# Point defects in crystals that contain aluminium: calculated maximum gap near the Fermi level and maximum atomic spin moment

Calculated with LDA in CP2K 2026.2, the maximum gap near the Fermi level and maximum atomic spin moment of 9 point defects in crystals that contain aluminium are collected in the table below. Structures used here had been relaxed beforehand with PBEsol.

| crystal | crystal structure | defect | max. gap near the Fermi level (eV) | max. spin moment of an atom (μB) |
|---|---|---|---|---|
| Al4AsP3 | R3m | As interstitial, cell of 49 atoms | 0.2 | 0.52 |
| CsAlO2 | Fd-3m | Zn-doped, cell of 32 atoms | 4.0 | 0.15 |
| AlFeAs2O6 | R3m | O interstitial, cell of 41 atoms | 0.7 | 4.11 |
| AlBN2 | C222 | C-doped, +3% biaxial strain in the (110) plane, cell of 32 atoms | 1.8 | 0.35 |
| ScAlN2 | Cmmm | Al vacancy, +1.6% biaxial strain in the (110) plane, cell of 31 atoms | 0.6 | 0.09 |
| AlGaO3 | C2/m | 16.7% Ti | 3.3 | 0.94 |
| La2AlFeO6 | R-3 | La vacancy, cell of 39 atoms | 0.3 | 4.04 |
| AlF3 | R-3c | Co-doped, cell of 32 atoms | 3.9 | 3.17 |
| YAl3N4 | Cm | 12.5% C | 1.9 | 0.65 |

Across these crystals, maximum atomic spin moment shows no clear dependence on maximum gap near the Fermi level.